Films that contain platinum: net spin moment per atom and surface energy

Calculations with PBEsol in GPAW 26.7.0 gave the net spin moment per atom and surface energy shown here. The set covers 11 films that contain platinum.

```json
[
  {"crystal": "VPt3(100)", "crystal structure": "I4/mmm", "film": "5.8 Å", "net moment per atom (μB)": 0.340, "surface energy (J/m²)": 2.6},
  {"crystal": "Al3CoNiPt(010)", "crystal structure": "Amm2", "film": "6.2 Å", "net moment per atom (μB)": 0.008, "surface energy (J/m²)": 1.7},
  {"crystal": "FePt2Mo(110)", "crystal structure": "P4/mmm", "film": "3.8 Å", "net moment per atom (μB)": 0.889, "surface energy (J/m²)": 2.6},
  {"crystal": "CoPt(10-10)", "crystal structure": "R-3m", "film": "6.2 Å", "net moment per atom (μB)": 1.172, "surface energy (J/m²)": 2.3},
  {"crystal": "FeCoPt(11-20)", "crystal structure": "P3m1", "film": "6.6 Å", "net moment per atom (μB)": 1.672, "surface energy (J/m²)": 2.3},
  {"crystal": "NiPt(11-20)", "crystal structure": "R-3m", "film": "9.4 Å", "net moment per atom (μB)": 0.552, "surface energy (J/m²)": 2.4},
  {"crystal": "Ni3Pt(110)", "crystal structure": "P4/mmm", "film": "3.7 Å", "net moment per atom (μB)": 0.649, "surface energy (J/m²)": 2.4},
  {"crystal": "AlCo2Pt(110)", "crystal structure": "Pmmm", "film": "6.4 Å", "net moment per atom (μB)": 0.759, "surface energy (J/m²)": 1.8},
  {"crystal": "Fe2PdPt(110)", "crystal structure": "Pmmm", "film": "4.3 Å", "net moment per atom (μB)": 1.722, "surface energy (J/m²)": 2.0},
  {"crystal": "FeCo2Pt(110)", "crystal structure": "Pmmm", "film": "8.4 Å", "net moment per atom (μB)": 1.644, "surface energy (J/m²)": 2.2},
  {"crystal": "Fe2NiPt(110)", "crystal structure": "Pmmm", "film": "4.2 Å", "net moment per atom (μB)": 1.789, "surface energy (J/m²)": 2.2}
]
```

Plotted against the surface energy, the net spin moment per atom shows no clear pattern. Group 1: the 5 crystals that contain cobalt, mean surface energy 2.1 J/m². Group 2: all others, mean surface energy 2.4 J/m².